The table lists 7 crystals that contain tantalum together with their minimum direct gaps, as calculated with G0W0@PBE in ABINIT. The crystal structures were relaxed beforehand with PBEsol. The mean atomic mass is given by the formula of each crystal and is not an output of the calculations.

| crystal | structure | minimum direct gap (eV) | mean atomic mass (u) |
|---|---|---|---|
| TaAlO4 | P-4m2 | 4.7 | 45.32 |
| ScTaO4 | P-4m2 | 4.4 | 48.32 |
| KTaO3 | cubic perovskite | 4.1 | 53.61 |
| YTaO4 | P-4m2 | 4.2 | 55.64 |
| LaTaO4 | P-4m2 | 3.8 | 63.98 |
| TaAgO3 | cubic perovskite | 3.6 | 67.36 |
| TaBiO4 | Cmmm | 2.8 | 75.65 |

Where the minimum direct gap is larger, the mean atomic mass is usually lower. YTaO4 and KTaO3 go against this. The minimum direct gap of YTaO4 is larger (4.2 eV versus 4.1 eV), but its mean atomic mass, 55.64 u, is higher than the 53.61 u of KTaO3. The series ScTaO4 4.4 eV, YTaO4 4.2 eV, LaTaO4 3.8 eV changes one element down a group, and the minimum direct gap goes down every time. At the top end of the minimum direct gap column is TaAlO4 (4.7 eV), and at the bottom end is TaBiO4 (2.8 eV).